This page collects calculated values of mean nearest-neighbour distance, minimum direct gap and minimum optical phonon frequency for 10 crystals of four elements. All calculations were carried out in VASP 6.6.1 with PBEsol.

<table>
<tr><th>crystal</th><th>mean nearest-neighbour distance (Å)</th><th>minimum direct gap (eV)</th><th>min. optical phonon at Γ (cm⁻¹)</th></tr>
<tr><td>Al2Ga2InAs5 (I-4m2)</td><td>2.48</td><td>0.597</td><td>49.1</td></tr>
<tr><td>Mg2ZnHgTe4 (Cm)</td><td>2.71</td><td>0.875</td><td>25.0</td></tr>
<tr><td>MgZrTlIr (F-43m)</td><td>2.86</td><td>1.066</td><td>117.7</td></tr>
<tr><td>Mg2GaAgTe4 (I-42m)</td><td>2.69</td><td>1.179</td><td>36.1</td></tr>
<tr><td>Mg2Zn2CdTe5 (I-4m2)</td><td>2.70</td><td>1.333</td><td>35.6</td></tr>
<tr><td>ZnGa6SiN8 (P-42m)</td><td>1.87</td><td>1.688</td><td>141.4</td></tr>
<tr><td>MgBeCdS3 (P3m1)</td><td>2.29</td><td>2.075</td><td>41.2</td></tr>
<tr><td>Hf2TiSiO8 (Cmm2)</td><td>1.89</td><td>2.109</td><td>58.0</td></tr>
<tr><td>Si2SnCO8 (Immm)</td><td>1.69</td><td>2.720</td><td>-446.2</td></tr>
<tr><td>ZnSi2SnO7 (C2)</td><td>1.70</td><td>3.187</td><td>43.8</td></tr>
</table>

The minimum optical phonon frequencies range from -446.2 cm⁻¹ for Si2SnCO8 to 141.4 cm⁻¹ for ZnGa6SiN8. Within this table, knowing the minimum direct gap of a crystal gives little indication of its minimum optical phonon frequency. Negative entries in the phonon frequency table should be read as imaginary frequencies, and they indicate that the structure is not stable in this form.